# Calculated minimum optical phonon frequency and mean nearest-neighbour distance for crystals of three elements

Calculations with r2SCAN in VASP 6.6.1 provide the minimum optical phonon frequency and mean nearest-neighbour distance of 13 crystals of three elements, which are given in the table below. The column with the mean atomic mass requires no calculation, since it is determined by the formula alone.

```
crystal,structure,min. optical phonon at Γ (cm⁻¹),mean nearest-neighbour distance (Å),mean atomic mass (u)
Sr2AuAs,Heusler,65,3.30,112
TiPtGe,half-Heusler,196,2.58,105
HfRuSi,Pnma,95,2.55,103
SrGaSn,P6_3/mmc,36,2.94,92
RuMoSi,half-Heusler,225,2.50,75
MoPbO3,cubic perovskite,32,2.16,70
Pd3PtSi8,Pm-3m,63,2.50,62
Nb2CN,P4/mmm,144,2.22,53
Zr2CN,P-3m1,183,2.30,52
BaCO3,R3m,154,1.59,39
Sr2SiO4,I4/mmm,150,2.03,38
NiSi3P4,I-42m,150,2.19,33
AlB3N4,Amm2,325,1.60,14
```

The largest mean nearest-neighbour distance is found for Sr2AuAs and the smallest for BaCO3. In general, a higher mean atomic mass goes together with a larger mean nearest-neighbour distance. MoPbO3 and Zr2CN form an exception: with mean atomic mass values of 70 u and 52 u, the mean nearest-neighbour distance of MoPbO3 (2.16 Å) is smaller than that of Zr2CN (2.30 Å).